# The maximum atomic spin moment and density of states near the Fermi level of crystals that contain cobalt

Using SIESTA 5.4.2 with WC, the maximum atomic spin moment and density of states near the Fermi level were calculated for 13 crystals that contain cobalt, and the table below gives the values. Prior to the calculations reported here, each structure was relaxed with PBEsol. The mean atomic mass in the table is not a result of the calculations but follows from the formula.

```
crystal             max. spin moment of an atom (μB)  mean atomic mass (u)  DOS within 0.2 eV of the Fermi level (states/eV per atom)
CoCu4 (C2/m)                                   1.456                  62.6                                                      0.736
CoCuPd (P-3m1)                                 1.738                  76.3                                                      0.926
Co2Ni2Pt3Ru (P4mm)                             1.839                 115.2                                                      1.218
CoCu2Pt2 (R3m)                                 1.767                 115.2                                                      0.777
CoNi6Pt (P4/mmm)                               1.793                  75.8                                                      1.419
Fe2CoPdB2 (Cm)                                 2.334                  49.8                                                      0.793
Fe2CoPt (Cmcm)                                 2.771                  91.4                                                      0.784
FeCo2Ni2Pt3 (P4mm)                             2.815                 109.5                                                      1.218
Co3Pd2RuSi3 (Amm2)                             0.847                  63.9                                                      0.872
BaCoSO (Cmcm)                                  2.278                  61.1                                                      0.623
Co3Pd (R-3m)                                   1.753                  70.8                                                      1.104
Co3Pd2PtSi3 (Amm2)                             0.536                  74.3                                                      0.879
CoCu (WC type)                                 1.529                  61.2                                                      1.026
```

- No clear relation between maximum atomic spin moment and mean atomic mass appears in this table.
- The 3 crystals that contain iron have a mean maximum atomic spin moment of 2.640 μB, the others one of 1.554 μB.
- FeCo2Ni2Pt3 has the largest maximum atomic spin moment in the table, 2.815 μB, and Co3Pd2PtSi3 the smallest maximum atomic spin moment, 0.536 μB.
- CoCuPd and CoCu2Pt2 have nearly the same maximum atomic spin moment, 1.738 μB and 1.767 μB, but clearly different mean atomic mass, 76.3 u and 115.2 u.

Calculations of this kind do not show whether all of these crystals can be made, and some of them exist only on paper.